Effective electron mass and effective hole mass across crystals of space group P3m1

For 15 crystals of space group P3m1, the effective electron mass and effective hole mass were calculated with GLLB-SC using GPAW, and the results are collected below. The crystal structures were relaxed with PBE before these calculations. Keep in mind that the mean atomic mass comes straight from the formula, not from the calculations.

| crystal | electron mass (mₑ) | mean atomic mass (u) | hole mass (mₑ) |
|---|---|---|---|
| Al2GaSb3 | 0.06 | 81.49 | 0.1 |
| MgGeSe2 | 0.14 | 63.72 | 0.1 |
| Al2InSb3 | 0.06 | 89.01 | 0.1 |
| Al2GaAs3 | 0.09 | 58.08 | 0.2 |
| GaInN2 | 0.08 | 53.14 | 0.2 |
| Al3SbAs2 | 0.13 | 58.76 | 0.3 |
| MgCd2Te2Se | 0.13 | 97.22 | 0.3 |
| ZnBeCdTe3 | 0.12 | 94.93 | 0.3 |
| Al2GaP3 | 0.36 | 36.10 | 0.3 |
| GaAlP2 | 0.33 | 39.66 | 0.4 |
| MgZn2Hg3S6 | 0.13 | 79.10 | 0.4 |
| Zn5CdSe3S3 | 0.15 | 64.37 | 0.4 |
| Si5SnC6 | 0.50 | 27.60 | 0.7 |
| Al2GaN3 | 0.30 | 27.62 | 0.8 |
| YAl3Ga2N6 | 0.27 | 32.78 | 1.3 |

In general, where the effective electron mass is larger, the effective hole mass is larger too, with some exceptions. MgGeSe2 and ZnBeCdTe3 go against this: MgGeSe2 has an effective electron mass of 0.14 mₑ and ZnBeCdTe3 one of 0.12 mₑ, but the effective hole mass is 0.1 mₑ for MgGeSe2 and 0.3 mₑ for ZnBeCdTe3, so that of MgGeSe2 is smaller. Likewise, Al2GaP3 does not follow the pattern relative to MgZn2Hg3S6. Its effective electron mass is larger (0.36 mₑ, compared with 0.13 mₑ for MgZn2Hg3S6), and yet its effective hole mass of 0.3 mₑ is smaller than the value of 0.4 mₑ for MgZn2Hg3S6. In the series Al2GaN3 0.30 mₑ, Al2GaP3 0.36 mₑ, Al2GaAs3 0.09 mₑ, Al2GaSb3 0.06 mₑ, only one element changes, moving down its group, but the effective electron mass follows no single direction. For the 3 crystals that contain antimony, the mean effective electron mass is 0.08 mₑ, while the other crystals average 0.22 mₑ.